Below you will find 12 crystals of three elements with their minimum direct gap and maximum zone-centre phonon frequency without LO shift, all of them computed with rVV10 in VASP 6.6.1.

```
crystal    structure  minimum direct gap (eV)  max. phonon at Γ, no LO shift (cm⁻¹)
Cu2SnCl6         R-3                     0.25                                269.13
Zn2Al2Se5      P-3m1                     0.51                                439.63
ScAlN2        P4/mmm                     0.79                                617.11
Hf2SeS3           Cm                     0.88                                311.41
Sn2SeS        Pmn2_1                     0.96                                241.27
Ge4Se3S           Pm                     1.06                                271.75
ScSiSe3        P-31m                     1.14                                542.15
BaSnO2          P4mm                     1.30                                308.10
Hf3SeS5           R3                     1.47                                312.34
HfSeS           P3m1                     1.58                                290.97
MgSc2Se4        R-3m                     1.79                                341.76
ZnSnO2          P4mm                     1.79                                503.42
```

Knowing the minimum direct gap of one of these crystals doesn't tell you much about its maximum zone-centre phonon frequency without LO shift. Taking the 3 crystals that contain scandium on their own, their maximum zone-centre phonon frequency without LO shift averages 500.34 cm⁻¹, against 327.56 cm⁻¹ for the rest. The maximum zone-centre phonon frequency without LO shift ranges from 241.27 cm⁻¹ for Sn2SeS to 617.11 cm⁻¹ for ScAlN2.